**Densities of states near the Fermi level in a set of crystals that contain nitrogen**

For 11 crystals that contain nitrogen the calculated densities of states near the Fermi level are given below. The calculations used PBEsol and were run in SIESTA 5.4.2. The mean atomic mass column comes from the formulas, not from the calculations.

| crystal | DOS within 0.2 eV of the Fermi level (states/eV per atom) | mean atomic mass (u) |
|---|---|---|
| PC2N (P222_1) | 0.06 | 17.3 |
| Sc3Se3N (P-62m) | 0.07 | 55.1 |
| Ga2PN (R3m) | 0.08 | 46.1 |
| TaNbN2 (Cm) | 0.27 | 75.5 |
| Ti2CN (Pmmn) | 0.28 | 30.4 |
| Nb2N3 (P-3m1) | 0.36 | 45.6 |
| Nb4N3 (I4/mmm) | 0.41 | 59.1 |
| Nb3CrMoN5 (P3m1) | 0.44 | 49.7 |
| ZrNb3N4 (Pm-3m) | 0.45 | 53.2 |
| V2N3 (P-3m1) | 0.47 | 28.8 |
| Sr2CaN2 (I4/mmm) | 0.64 | 48.7 |

Of all entries, Sr2CaN2 shows the highest density of states near the Fermi level (0.64 states/eV per atom) and PC2N the lowest (0.06 states/eV per atom). Sorting by mean atomic mass does not bring the densities of states near the Fermi level into any recognisable order. With mean atomic masses of 46.1 u and 45.6 u, Ga2PN and Nb2N3 are close in mean atomic mass, yet the density of states near the Fermi level is 0.08 states/eV per atom for Ga2PN and 0.36 states/eV per atom for Nb2N3.